The table below gives the effective hole mass and mean nearest-neighbour distance for 9 crystals of space group F-43m. All numbers come from PBEsol calculations run in Quantum ESPRESSO.

| crystal | hole mass (mₑ) | mean nearest-neighbour distance (Å) |
|---|---|---|
| CsKB6H6 | 3.40 | 1.50 |
| Li5SbO | 0.26 | 2.11 |
| TiZn4SiO8 | 1.20 | 1.84 |
| NaTlGeF6 | 1.60 | 2.00 |
| SiGe5N8 | 0.69 | 1.88 |
| InAlSb2 | 0.09 | 2.71 |
| AlInAs2 | 0.12 | 2.51 |
| ZnIn4CdS8 | 0.96 | 2.49 |
| BaSrVGaO6 | 1.15 | 2.07 |

The mean nearest-neighbour distance and the effective hole mass seem to move in opposite directions. There may be exceptions to this. The trend does not hold for BaSrVGaO6 and SiGe5N8. BaSrVGaO6 has a mean nearest-neighbour distance of 2.07 Å, while SiGe5N8 has 1.88 Å. However, BaSrVGaO6 has an effective hole mass of 1.15 mₑ, which is larger than the 0.69 mₑ of SiGe5N8.